### Band gap, elastic constant C44 and longitudinal speed of sound of crystals of space group R3 that contain germanium

Here we present band gap, elastic constant C44 and longitudinal speed of sound for 12 crystals of space group R3 that contain germanium, all calculated with PBEsol in the unnamed code. These results do not tell us if every crystal listed can be made. Some exist only on paper.

\begin{tabular}{lrrr}
\hline
crystal & band gap (eV) & C44 (GPa) & longitudinal speed of sound (km/s) \\
\hline
Co4SiGe3 & 0.000 & 88.75 & 6.1 \\
Mg2HfGeSe6 & 0.000 & 20.86 & 4.0 \\
Mg2TiGeSe6 & 0.000 & 22.14 & 4.3 \\
Ir4SiGe3 & 0.000 & 70.94 & 4.7 \\
Ru4Si3Ge & 0.186 & 96.35 & 6.4 \\
Mg2SiGeSe6 & 0.271 & 22.58 & 4.6 \\
Si13Ge & 0.457 & 55.30 & 8.2 \\
GeSb2O6 & 1.348 & 34.19 & 4.5 \\
MgCdGeSnO6 & 1.599 & 83.88 & 6.8 \\
MgZnGeSnO6 & 2.347 & 44.05 & 6.4 \\
MgZnGe2O6 & 2.963 & 55.63 & 7.1 \\
Mg2SiGeO6 & 4.657 & 91.53 & 8.7 \\
\hline
\end{tabular}

As a general tendency, the band gap is larger in crystals whose longitudinal speed of sound is higher. An exception appears for Co4SiGe3 and GeSb2O6, where Co4SiGe3 has the higher longitudinal speed of sound (6.1 km/s against 4.5 km/s) but a smaller band gap (0.000 eV against 1.348 eV). Likewise, Si13Ge combines a higher longitudinal speed of sound than MgZnGeSnO6 (8.2 km/s compared with 6.4 km/s) with a band gap that is smaller (0.457 eV compared with 2.347 eV). The mean band gap comes to 2.583 eV across the 5 crystals that contain oxygen, and to 0.131 eV across the others.